The table lists distance to the site's neighbours and substitution energy for 7 point defects in crystals that contain iodine, calculated with PBE+D3(BJ) in VASP 6.6.1.

| crystal | crystal structure | defect | mean distance to neighbours (Å) | substitution energy (eV) |
|---|---|---|---|---|
| LaIBr | P-6m2 | Hf-doped, cell of 24 atoms | 2.97 | 2.4 |
| CdI2 | P6_3mc | Te-doped, cell of 24 atoms | 2.91 | 2.0 |
| CdHgI2Br2 | P-4m2 | Se-doped, cell of 24 atoms | 2.61 | 1.9 |
| SnPb2I6 | P3m1 | Bi-doped, cell of 36 atoms | 3.19 | 1.8 |
| BiSbS2I2 | Pmc2_1 | Sn-doped, cell of 24 atoms | 2.63 | 0.5 |
| SbSeI | Pnma | Br-doped, cell of 24 atoms | 2.98 | 0.4 |
| Sb4Se3SI4 | Pm | Cl-doped, cell of 24 atoms | 2.87 | 0.3 |

Here distance to the site's neighbours says little about substitution energy. Averaged over the 3 crystals that contain antimony, the substitution energy is 0.4 eV. Over the remaining crystals it is 2.0 eV. Distance to the site's neighbours barely separates Hf-doped LaIBr from Br-doped SbSeI (2.97 Å, 2.98 Å). Substitution energy does: 2.4 eV against 0.4 eV.